Table of volume per atom and maximum zone-centre phonon frequency without LO shift for crystals that contain scandium

This update covers 18 crystals that contain scandium, with the volume per atom and maximum zone-centre phonon frequency without LO shift of each calculated with PET-OMat-S in UPET.

```
crystal     structure  volume per atom (Å³)  max. phonon at Γ, no LO shift (cm⁻¹)
LuScC3N6           Cm                11.691                                  2105
Sc2AlGa2N5       I4mm                10.332                                   743
YScAl2N4       P4/mmm                11.250                                   736
Sc2MnSiN4       P-6m2                11.600                                   661
Sc5VN6          P-3m1                10.995                                   634
YSc3In3N7        I4mm                12.684                                   618
Y3Sc3GaN7         R3m                12.626                                   596
YScN2           P-3m1                13.109                                   590
ScGaN2         P4/mmm                10.832                                   537
Sc3BBi          Pm-3m                20.647                                   491
ScTaGe2S6       Fm-3m                22.887                                   479
ScNbSi4          F222                15.517                                   402
Sc2GeTe2S2       Imm2                25.317                                   288
ScNbGe2          Amm2                18.218                                   274
Sc2Ni2SnS         R3m                17.585                                   263
YScIr4          F-43m                17.541                                   233
Sc2InBi3        P-6m2                30.100                                   198
Li2ScInI6       Fm-3m                46.559                                   186
```

- On the whole, the volume per atom goes down as the maximum zone-centre phonon frequency without LO shift goes up, although some crystals may not fit the trend.
- The trend does not hold for LuScC3N6 compared with ScGaN2. With 2105 cm⁻¹ against 537 cm⁻¹, LuScC3N6 has the higher maximum zone-centre phonon frequency without LO shift, but its volume per atom of 11.691 Å³ is larger than that of ScGaN2, which is 10.832 Å³.
- A further exception is ScTaGe2S6 compared with YScIr4. Although the maximum zone-centre phonon frequency without LO shift of ScTaGe2S6 is higher (479 cm⁻¹ versus 233 cm⁻¹), its volume per atom is larger (22.887 Å³ versus 17.541 Å³).
- For the 3 crystals that contain indium, the volume per atom comes to 29.781 Å³ on average, against 15.343 Å³ for the remaining ones.

Whether all of these crystals can be made is not something these calculations tell us, and some are known only on paper.